Using VASP with r2SCAN, we calculated the band gap, effective electron mass and effective hole mass of 17 crystals of three elements. The table summarizes the values. Structural relaxation was done in advance with PBE, and these calculations start from the relaxed structures. The mean atomic mass column follows from the chemical formula and does not depend on the calculations.

| crystal | structure | mean atomic mass (u) | band gap (eV) | electron mass (mₑ) | hole mass (mₑ) |
|---|---|---|---|---|---|
| B2PN | R3m | 17 | 0.505 | 0.4 | 0.3 |
| CdPbTe2 | R3m | 144 | 1.076 | 0.5 | 0.6 |
| GaIn3P4 | Cm | 67 | 0.882 | 0.1 | 0.2 |
| Li4AgI5 | R-3m | 77 | 3.153 | 0.7 | 1.0 |
| Na3Li3Bi2 | P3m1 | 63 | 0.617 | 0.1 | 0.2 |
| YAlO3 | cubic perovskite | 33 | 3.379 | 0.5 | 0.8 |
| SiCO4 | C222_1 | 17 | 7.066 | 0.5 | 2.0 |
| Mg2Zn3O5 | R3m | 32 | 1.779 | 0.3 | 0.9 |
| LuYO3 | P-3m1 | 62 | 4.747 | 0.8 | 1.0 |
| Ba2TeO | R-3m | 105 | 1.384 | 0.4 | 0.5 |
| Li3BiO4 | Pmn2_1 | 37 | 1.759 | 0.6 | 1.2 |
| Cd2SeS | R3m | 84 | 0.999 | 0.1 | 0.3 |
| Al5As4P | R3m | 47 | 1.771 | 0.3 | 0.3 |
| Zr3PtS8 | R-3m | 60 | 0.673 | 0.4 | 0.7 |
| B2PN | P3m1 | 17 | 0.642 | 0.4 | 0.3 |
| Zn3CdS4 | Amm2 | 55 | 2.089 | 0.2 | 0.4 |
| Zn3CdO4 | P-43m | 47 | 0.687 | 0.1 | 0.4 |

Averaged over the 7 crystals that contain oxygen, the effective hole mass is 1.0 mₑ, compared with 0.4 mₑ for the rest. The effective hole mass and the effective electron mass mostly move in the same direction. A crystal with a larger effective hole mass usually also has a larger effective electron mass. Comparing Mg2Zn3O5 with B2PN (R3m) shows an exception. The effective hole mass of Mg2Zn3O5 is larger (0.9 mₑ against 0.3 mₑ), while its effective electron mass is smaller (0.3 mₑ against 0.4 mₑ).